**Computed elastic constant C13, minimum optical phonon frequency and Debye temperature of crystals that contain nitrogen**

The table lists the elastic constant C13, minimum optical phonon frequency and Debye temperature of 10 crystals that contain nitrogen, calculated with PBEsol in Quantum ESPRESSO.

| crystal | structure | C13 (GPa) | min. optical phonon at Γ (cm⁻¹) | elastic Debye temperature (K) |
|---|---|---|---|---|
| ScCu2IN2 | P-6m2 | 60 | 39.3 | 361.3 |
| Cd3BN3 | P4/mmm | 74 | 51.3 | 301.1 |
| AlGa2As2N | I-4m2 | 68 | 71.1 | 382.8 |
| ScAl2Ga3N6 | P-4m2 | 147 | 93.3 | 601.2 |
| ScGaInN3 | P3m1 | 101 | 110.8 | 589.0 |
| Zr2TaC2N | P-3m1 | 178 | 134.9 | 652.0 |
| MgGeN2 | R3m | 59 | 150.8 | 581.8 |
| HfNbCN | P4/mmm | 124 | 174.7 | 616.0 |
| AlBPN | R3m | 60 | 194.9 | 910.4 |
| TiNbN2 | P-6m2 | 117 | 202.5 | 795.5 |

Of the crystals in the table, AlBPN has the highest Debye temperature (910.4 K) and Cd3BN3 the lowest Debye temperature (301.1 K). The minimum optical phonon frequency mostly increases together with the Debye temperature. ScAl2Ga3N6 departs from this trend. Its Debye temperature is higher than that of MgGeN2 (601.2 K against 581.8 K), yet its minimum optical phonon frequency is lower (93.3 cm⁻¹ against 150.8 cm⁻¹).

Whether each of these crystals can be synthesised is not established by such calculations. Some of them exist only on paper.